Table of maximum shift of a host atom and outward shift of the neighbours, ruthenium vacancies in crystals that contain silicon

For 6 ruthenium vacancies in crystals that contain silicon, maximum shift of a host atom and outward shift of the neighbours were computed. The method was PBEsol, and the program was VASP. The table shows the results.

```
crystal	crystal structure	defect	max. shift of a host atom (Å)	mean outward shift of neighbours (Å)
CoRuSi2Sb2	R3m	Ru vacancy, cell of 23 atoms	0.640	0.0
Ni3PdRu4Si4	Pm	Ru vacancy (site 1 of 4), cell of 23 atoms	0.236	0.0
Ru4Si3Ge	R3	Ru vacancy (next to 1 Ge, 6 Ru and 6 Si), cell of 31 atoms	0.193	-0.1
LaRu2Si2	I4/mmm	Ru vacancy, cell of 24 atoms	0.131	-0.1
RuSi	CsCl type	Ru vacancy, cell of 31 atoms	0.117	-0.1
YRu2Si2	I4/mmm	Ru vacancy, cell of 24 atoms	0.144	-0.1
```

The Ru vacancy in CoRuSi2Sb2 has the largest maximum shift of a host atom in the table, 0.640 Å. The smallest maximum shift of a host atom belongs to the Ru vacancy in RuSi, with 0.117 Å. Where the maximum shift of a host atom is larger, the outward shift of the neighbours is mostly larger too.